The following table gives the Fermi velocity, minimum optical phonon frequency, mean nearest-neighbour distance and maximum zone-centre phonon frequency without LO shift for 7 crystals of space group R-3m. These values come from PBE calculations carried out in CP2K.

```
crystal  mean Fermi velocity (×10⁵ m/s)  min. optical phonon at Γ (cm⁻¹)  mean nearest-neighbour distance (Å)  max. phonon at Γ, no LO shift (cm⁻¹)
HfTiGe2                             4.0                            146.4                                2.640                                 274.1
YTaC2                               5.7                            133.0                                2.310                                 664.5
Hf2CN                               9.1                            124.7                                2.286                                 645.4
SrZrAs2                             5.6                            106.7                                2.869                                 199.8
HgAsSe2                             7.1                             58.3                                2.828                                 183.1
InHg                               11.8                             54.0                                3.126                                 108.0
Cd2AsCl                             5.6                            -32.3                                2.852                                 152.5
```

The mean nearest-neighbour distance spans from 2.286 Å for Hf2CN to 3.126 Å for InHg. Where the mean nearest-neighbour distance is larger, the maximum zone-centre phonon frequency without LO shift is usually lower. Compared with Hf2CN, YTaC2 has a larger mean nearest-neighbour distance (2.310 Å against 2.286 Å) but a higher maximum zone-centre phonon frequency without LO shift (664.5 cm⁻¹ against 645.4 cm⁻¹), contrary to the trend.

Negative entries in the table denote imaginary phonon frequencies, which indicate that the structure is not stable in this form.